## Data set of point defects in crystals that contain selenium with maximum gap near the Fermi level and defect formation energy

Listed below are the maximum gap near the Fermi level and defect formation energy of 10 point defects in crystals that contain selenium, as calculated with PBE+D3(BJ) in GPAW.

```
crystal,crystal structure,defect,max. gap near the Fermi level (eV),defect formation energy (eV)
Al4SeS3,P3m1,"S vacancy (site 1 of 3), cell of 31 atoms",0.839,3.9
GaInSe2,P-6m2,"Se vacancy (next to 3 Ga), cell of 31 atoms",0.293,3.1
Al4Se3S,P3m1,"Al vacancy (site 1 of 4), cell of 31 atoms",0.734,2.7
In2SeS,P-3m1,"Se vacancy, cell of 31 atoms",0.518,2.1
Ga4SeS3,P3m1,"Ga interstitial, cell of 33 atoms",1.060,1.7
Sn2SeS3,P3m1,"S vacancy (site 2 of 6), cell of 35 atoms",0.473,1.6
In4TeSe2S,P3m1,"Te vacancy, cell of 31 atoms",0.375,1.5
Bi4Se3,R-3m,"Bi vacancy (next to 6 Se), cell of 27 atoms",0.263,1.1
Al2Se2BrCl,Pmm2,"Li interstitial, −1.2% biaxial strain in the (001) plane, cell of 25 atoms",0.936,-0.5
WMoSeS3,P3m1,"Li interstitial, cell of 25 atoms",0.768,-0.7
```

No clear connection between defect formation energy and maximum gap near the Fermi level can be seen in these data. The defects are neutral, and their energies are for atoms exchanged with the pure elements.